# Computed band gap and ionisation energy for a set of films that contain tellurium

The table below lists the band gap and ionisation energy of 9 films that contain tellurium, calculated with PBE in PySCF. The structures entering these calculations had been optimized with PBEsol.

```
crystal,crystal structure,film,band gap (eV),ionisation energy (eV)
HgTe(110),zinc blende,11.5 Å,0.502,4.467
Ge2SnTe3(010),Cm,8.5 Å,0.529,4.557
KInTe2(101),I4/mcm,11.1 Å,1.235,4.444
Pb3TeSeS(100),I4mm,6.5 Å,0.438,4.376
BaTe3(100),P-42_1m,4.0 Å,0.546,3.475
Cd3Te2Se(10-10),–,"12 Å, Se at the surface",1.287,5.450
GeSnTeSe(110),P4mm,8.9 Å,0.477,4.432
Sn2TeS(11-20),R-3m,4.3 Å,1.113,4.742
CdTe(110),zinc blende,9.3 Å,1.563,5.230
```

The data suggest that the band gap is generally larger in crystals whose ionisation energy is higher. Not all crystals follow this pattern. The ionisation energy is higher for HgTe(110) (4.467 eV) than for BaTe3(100) (3.475 eV), whereas the band gap of HgTe(110) (0.502 eV) is smaller than that of BaTe3(100) (0.546 eV). The largest band gap in the table is that of CdTe(110), at 1.563 eV, whereas Pb3TeSeS(100), at 0.438 eV, has the smallest. For KInTe2(101) and GeSnTeSe(110), the ionisation energy is almost equal (4.444 eV and 4.432 eV), but the band gap is 1.235 eV and 0.477 eV, respectively.